**Poisson's ratio and band gap in crystals of three elements**

The table lists the Poisson's ratio and band gap of 16 crystals of three elements, all calculated with PBE+D3 in CP2K.

\begin{tabular}{lrrr}
\hline
crystal & structure & Poisson's ratio & band gap (eV) \\
\hline
Ga4SbP3 & P-43m & 0.2355 & 0.25 \\
BaSeS & Cc & 0.3365 & 1.03 \\
MgCdO2 & P4/mmm & 0.2845 & 0.26 \\
GaAgSe2 & I-42d & 0.3696 & 0.28 \\
Al3Sb2As & I-4m2 & 0.2566 & 1.02 \\
GaAlAs2 & P4/mmm & 0.3723 & 0.00 \\
AlInBi2 & R3m & 0.2969 & 0.00 \\
Sb2Te2S & R3m & 0.2510 & 0.41 \\
LiAgH2 & R-3m & 0.2925 & 0.77 \\
H4NF & P6\_3mc & 0.4195 & 9.11 \\
MgCd3O4 & Pm-3m & 0.3163 & 0.00 \\
Lu2BiAs & R-3m & 0.2387 & 0.00 \\
LiSbSe2 & R-3m & 0.2375 & 0.58 \\
In2SeS & P-3m1 & 0.2858 & 0.43 \\
In2BP3 & I-4m2 & 0.2898 & 0.29 \\
Ca4BiAs & I4mm & 0.1895 & 0.00 \\
\hline
\end{tabular}

Of all entries, H4NF shows the highest Poisson's ratio (0.4195), while Ca4BiAs shows the lowest Poisson's ratio (0.1895). The Poisson's ratio does not follow the band gap in any clear way across these crystals. Splitting the table, we find a mean Poisson's ratio of 0.2451 among the 4 crystals that contain antimony and 0.3077 among the remaining ones.